**Volume per atom and density of crystals of space group P6_322**

We ran PET-OMat-S calculations in UPET for 8 crystals of space group P6_322. The table gives the resulting volume per atom and density for each of them.

| crystal | volume per atom (Å³) | density (g/cm³) |
|---|---|---|
| CO2 | 8.944 | 2.72 |
| SiO2 | 16.172 | 2.06 |
| Nb3CrS6 | 17.419 | 4.99 |
| GeO2 | 18.119 | 3.20 |
| Nb3NiSe6 | 19.857 | 6.78 |
| Nb3VSe6 | 20.440 | 6.53 |
| MgNi2Te3 | 21.102 | 6.88 |
| SnO2 | 24.708 | 3.38 |

Crystals with a higher density mostly have a larger volume per atom as well. An exception: Nb3NiSe6 has a density of 6.78 g/cm³ and SnO2 one of 3.38 g/cm³, so the density of Nb3NiSe6 is higher. Even so, the volume per atom of Nb3NiSe6 (19.857 Å³) is smaller than that of SnO2 (24.708 Å³). We use density = 1.6605 × (mean atomic mass in u) / (volume per atom in Å³), which gives the density in g/cm³. Among the entries, 4 crystals contain oxygen. Their density averages 2.84 g/cm³, and that of the other crystals 6.29 g/cm³.